Here we look at 9 crystals that contain aluminium. For each one, the band gap and density were calculated with LDA, using SIESTA 5.4.2.

| crystal | structure | band gap (eV) | density (g/cm³) |
|---|---|---|---|
| Al5InN6 | R32 | 2.69 | 4.431 |
| Al2GaInN4 | Cm | 1.97 | 5.239 |
| Al2HgSe2 | R-3m | 0.91 | 5.295 |
| AlIn3As2P2 | C2 | 0.73 | 4.857 |
| ScAlGa2Se6 | R3 | 0.68 | 5.323 |
| V2AlC | P6_3/mmc | 0.00 | 5.085 |
| AlGaCo2 | Heusler | 0.00 | 8.068 |
| Al2Au | antifluorite | 0.00 | 7.837 |
| Al3Cu2Ir | Cmmm | 0.00 | 8.700 |

The band gap and the density tend to move in opposite directions in this table, although not without exception. Compared with V2AlC, ScAlGa2Se6 has the larger band gap (0.68 eV against 0.00 eV), yet its density of 5.323 g/cm³ is higher than the 5.085 g/cm³ of V2AlC.

The same thing happens with Al2GaInN4 and AlIn3As2P2. Although Al2GaInN4 has a larger band gap than AlIn3As2P2 (1.97 eV versus 0.73 eV), its density is higher (5.239 g/cm³ versus 4.857 g/cm³). The mean band gap is 1.80 eV for the 3 crystals that contain indium, and 0.27 eV for those that do not. Calculations of this kind do not tell us whether all of these crystals can actually be made, and some exist only on paper.